# Bulk modulus, shear modulus and minimum optical phonon frequency for a set of crystals that contain titanium

For 11 crystals that contain titanium, the following table gives the bulk modulus, shear modulus and minimum optical phonon frequency as calculated with MACE-MPA-0 in MACE.

```
crystal,structure,bulk modulus (GPa),shear modulus (GPa),min. optical phonon at Γ (cm⁻¹)
TiNbN2,Imma,283.30,120.4,-56.5
Hf5TiN6,C2/m,277.07,133.8,90.7
TiCrN2,P6_3/mmc,224.39,102.2,111.8
TiTaCo9W,P4mm,224.02,119.3,92.3
TiNb3O8,Pmmm,218.15,73.0,-89.3
TiNb2Ru3,P4/mmm,213.10,65.0,58.1
TiAl4W,Amm2,146.63,59.7,130.2
LuTiSO2,P4/mmm,130.50,42.7,-206.3
TiZnAg2O4,P-3m1,111.39,37.6,40.8
Zr2TiSe6,P-3m1,80.73,36.8,33.9
TiNbSe4,Pmn2_1,50.91,42.3,60.1
```

In most cases, a crystal with a higher bulk modulus also has a higher shear modulus. The tendency does not hold for TiNbN2 and Hf5TiN6. With 283.30 GPa against 277.07 GPa, TiNbN2 has the higher bulk modulus, yet its shear modulus is lower: 120.4 GPa against 133.8 GPa. The bulk modulus is highest for TiNbN2, at 283.30 GPa, and lowest for TiNbSe4, at 50.91 GPa. The 3 crystals that contain nitrogen have a mean bulk modulus of 261.59 GPa, the others a mean of 146.93 GPa. Whenever the table shows a negative phonon frequency, the value corresponds to an imaginary frequency and signals that this form of the structure is not stable.